Table of band gap and effective electron mass for crystals of space group R3

This table gives 6 crystals of space group R3 with their band gap and effective electron mass, calculated in SIESTA 5.4.2 with PBEsol+D3. The input structures are r2SCAN relaxed structures. The mean atomic mass is fixed by the formula and is not a result of the runs.

```
crystal      band gap (eV)  mean atomic mass (u)  electron mass (mₑ)
Mg2Ge2N3Cl3           1.67                    34               0.366
Al3InO6               3.67                    29               0.358
Zn2Ge2N3Cl3           1.14                    42               0.211
AlIn3O6               1.68                    47               0.200
Al2Ga3InN6            2.05                    38               0.197
Hg2Ge2N3Cl3           0.32                    69               0.119
```

On the whole, mean atomic mass runs against effective electron mass: the larger the effective electron mass, the lower the mean atomic mass, with exceptions. One exception: the effective electron mass of Mg2Ge2N3Cl3 is larger than that of Al3InO6, 0.366 mₑ against 0.358 mₑ, yet its mean atomic mass, 34 u, is higher than 29 u. Mg2Ge2N3Cl3 has the largest effective electron mass at 0.366 mₑ. Hg2Ge2N3Cl3 has the smallest effective electron mass at 0.119 mₑ.